### Calculated volume per atom, maximum atomic spin moment, density and formation energy of crystals of four elements

What follows are 11 crystals of four elements with their volume per atom, maximum atomic spin moment, density and formation energy. Every value comes from our own PBE calculations in VASP 6.6.1.

| crystal | structure | volume per atom (Å³) | max. spin moment of an atom (μB) | density (g/cm³) | formation energy (eV/atom) |
|---|---|---|---|---|---|
| Au6Pt6WMo3 | I4mm | 16.71 | 2.262 | 17.54 | 0.23 |
| InFe2Co4Pb | R-3m | 13.83 | 2.927 | 10.05 | 0.19 |
| CoNi3Ag2Sn2 | Pm | 15.09 | 1.383 | 9.46 | 0.05 |
| Ga2Fe3Co3Ag2 | P4mm | 13.49 | 2.792 | 8.61 | 0.02 |
| TiAl2Co2W | P-4m2 | 13.44 | 0.312 | 8.31 | -0.24 |
| HfMn2SnO6 | R3 | 12.12 | 4.393 | 6.89 | -2.09 |
| Ba2Mn2BiSb3 | Immm | 31.32 | 3.792 | 6.35 | -0.53 |
| LuSc2TiO6 | R32 | 12.39 | 0.785 | 5.48 | -3.13 |
| CaFe4CuO8 | R3m | 10.97 | 3.523 | 4.92 | -1.37 |
| Sr2CoWS6 | Fm-3m | 20.81 | 1.191 | 4.87 | -0.84 |
| TiAl2GaAs4 | P-4m2 | 23.98 | 0.784 | 4.08 | -0.35 |

If you sort by density, you will see the formation energy climb along with it for most of the crystals, though not for every one. For HfMn2SnO6 and TiAl2GaAs4 the rule breaks down. The density is 6.89 g/cm³ for HfMn2SnO6 and 4.08 g/cm³ for TiAl2GaAs4, while the formation energy is -2.09 eV/atom for HfMn2SnO6 and -0.35 eV/atom for TiAl2GaAs4, so the formation energy of HfMn2SnO6 is lower. The highest density belongs to Au6Pt6WMo3, with 17.54 g/cm³, and the lowest density to TiAl2GaAs4, with 4.08 g/cm³.